### Minimum direct gap and surface energy across films that contain oxygen

Here we have 19 films that contain oxygen. For each one, the minimum direct gap and surface energy were calculated with LDA in CP2K 2026.2.

```
crystal,crystal structure,film,minimum direct gap (eV),surface energy (J/m²)
Al2O3(100),C2/m,22.7 Å,4.7,0.9
SiGeO4(001),P2_1/c,4.7 Å,4.6,1.4
LaAlO3(100),I4/mcm,5.4 Å,3.8,1.6
MgO(001),rock salt,4.2 Å,3.7,1.2
CaMoO4(001),I4_1/a,11.3 Å,3.2,0.7
MgSnO3(0001),R-3,9.4 Å,3.2,1.2
MgZnO2(110),P4/mmm,8.6 Å,2.7,1.0
Y2O3(0001),R-3c,5.0 Å,2.6,1.7
BSbO4(100),I-4,9.6 Å,2.5,1.2
NaNO2(010),Imm2,10.8 Å,2.0,0.5
ZrSO(001),P2_13,11.3 Å,1.8,1.8
LaSO(110),Cmce,10.9 Å,1.8,1.2
CdGeO3(11-20),R-3c,5.3 Å,1.3,0.9
AlCoO3(0001),R-3,8.6 Å,1.3,1.9
ZnO(110),zinc blende,8.0 Å,1.2,1.2
Ga2O3(001),C2/m,11.4 Å,1.2,1.5
CsKO(110),half-Heusler,11.7 Å,1.0,0.3
SnO2(001),Pbcn,7.9 Å,0.7,1.8
TiSiO4(100),Cmmm,9.4 Å,0.6,1.2
```

In the table, AlCoO3(0001) has the highest surface energy. That value is 1.9 J/m². At the other end sits CsKO(110), with 0.3 J/m². Does the minimum direct gap follow the surface energy? In this table, not in any clear way.